We begin with a table of 10 films that contain hafnium. It shows the surface energy and work function of each crystal, calculated in SIESTA with PBEsol.

| crystal | crystal structure | film | surface energy (J/m²) | work function (eV) |
|---|---|---|---|---|
| HfNiSiGe(100) | Pmn2_1 | 7.8 Å | 1.52 | 4.07 |
| ZrHfTiN3(010) | Imm2 | 6.7 Å | 1.65 | 2.35 |
| HfMoN2(11-20) | P-6m2 | 6.0 Å | 2.01 | 3.63 |
| HfTa2Nb2C5(010) | Imm2 | 4.5 Å | 2.04 | 3.21 |
| ZrHfO4(010) | Cmmm | 3.5 Å | 2.08 | 5.44 |
| Hf4NiP(101) | P4/mcc | 4.0 Å | 2.17 | 3.40 |
| Hf2ZnRe(110) | Heusler | 4.6 Å | 2.32 | 3.63 |
| Zr2HfTiN2(010) | Amm2 | 7.6 Å | 2.59 | 2.77 |
| HfPdSi(010) | Pnma | 5.8 Å | 2.63 | 4.20 |
| HfMoP(10-10) | P-62m | 17.8 Å | 2.65 | 3.58 |

For the crystals listed, work function and surface energy appear to be unrelated. The crystals HfMoN2(11-20) and HfMoP(10-10) agree closely in work function (3.63 eV against 3.58 eV) but differ markedly in surface energy (2.01 J/m² against 2.65 J/m²). Of the crystals in the table, ZrHfO4(010) has the largest work function, 5.44 eV, and ZrHfTiN3(010) has the smallest, 2.35 eV.